Table of mean nearest-neighbour distance and density for crystals of space group I4/mmm

With LDA in GPAW 26.7.0, we calculate the mean nearest-neighbour distance and density of 8 crystals of space group I4/mmm and list them below. The formula gives the mean atomic mass directly, independent of the calculations.

| crystal | mean atomic mass (u) | mean nearest-neighbour distance (Å) | density (g/cm³) |
|---|---|---|---|
| Ca2GeO4 | 31 | 1.96 | 4.54 |
| Co3NiSi8 | 38 | 2.29 | 5.15 |
| ZrCo2Si2 | 53 | 2.33 | 6.83 |
| LaC2 | 54 | 1.73 | 5.58 |
| LaPd2Si2 | 82 | 2.58 | 7.75 |
| CaAg3 | 91 | 2.96 | 8.12 |
| Rh | 103 | 2.63 | 12.54 |
| VW2 | 140 | 2.64 | 16.14 |

VW2 has the highest density in the table, 16.14 g/cm³, and Ca2GeO4 has the lowest density, 4.54 g/cm³. Where the mean atomic mass is higher, the density tends to be higher too. LaC2 and ZrCo2Si2 break the tendency. The mean atomic mass is higher for LaC2 (54 u, against 53 u), while the density is lower for LaC2 (5.58 g/cm³, against 6.83 g/cm³). The volume per atom explains the result. For LaC2 it is 16.1 Å³, for ZrCo2Si2 only 12.9 Å³. Since density is the mean atomic mass divided by this volume, LaC2 ends up less dense even though its atoms weigh more. With LDA, volumes usually come out slightly too small. This raises the densities slightly.